Here are calculated density of states near the Fermi level and lattice parameter c for 10 crystals of space group P-6m2 that contain sulfur. The calculations were done with rev-vdW-DF2 in CP2K.

```
crystal	DOS within 0.2 eV of the Fermi level (states/eV per atom)	c (Å)
NbSnS4	0.65	11.86
ReWS4	0.63	12.19
PtTeS	0.61	11.52
TaSnS4	0.55	12.07
PtMoS4	0.51	12.12
TaWSe2S2	0.44	12.69
NbMoS4	0.44	12.24
NbWS4	0.44	12.28
WSnSe2S2	0.34	13.52
ReMoTe2S2	0.31	13.05
```

The highest density of states near the Fermi level in the table belongs to NbSnS4 (0.65 states/eV per atom), the lowest to ReMoTe2S2 (0.31 states/eV per atom). As a rule, the higher the density of states near the Fermi level, the smaller the lattice parameter c, although the trend is not strict. One exception is ReWS4: its density of states near the Fermi level is higher than that of TaSnS4 (0.63 states/eV per atom against 0.55 states/eV per atom), yet its lattice parameter c is larger (12.19 Å against 12.07 Å). The 3 crystals that contain molybdenum have a mean density of states near the Fermi level of 0.42 states/eV per atom. The others average 0.52 states/eV per atom.